The table lists the gap between filled and empty levels and maximum atomic spin moment of 8 point defects in crystals that contain chlorine, as calculated with LDA in GPAW 26.7.0.

| crystal | crystal structure | defect | gap between filled and empty levels (eV) | max. spin moment of an atom (μB) |
|---|---|---|---|---|
| CsCl | Cmmm | Cl vacancy, −3% biaxial strain in the (110) plane, cell of 31 atoms | 0.3 | 0.0 |
| Cs2ICl | R-3m | Cs vacancy, cell of 27 atoms | 0.0 | 0.1 |
| CaLi6Cl8 | Fm-3m | Pb-doped, cell of 30 atoms | 0.3 | 0.2 |
| CsICl2 | R-3m | Cl interstitial, cell of 33 atoms | 0.3 | 0.2 |
| BaCaCl2F2 | P4mm | 12.5% S | 0.0 | 0.4 |
| LiAgCl2 | I4_1/amd | Ni-doped, cell of 32 atoms | 0.0 | 0.8 |
| Cs2TeCl6 | Fm-3m | Mo-doped, cell of 36 atoms | 0.0 | 1.5 |
| CrClO | – | Cl vacancy, sheet, cell of 23 atoms | 0.5 | 2.9 |

The values show no evident connection between the gap between filled and empty levels and the maximum atomic spin moment. Of all entries, the Cl vacancy in CrClO has the largest maximum atomic spin moment, at 2.9 μB, while the Cl vacancy in CsCl has the smallest, at 0.0 μB.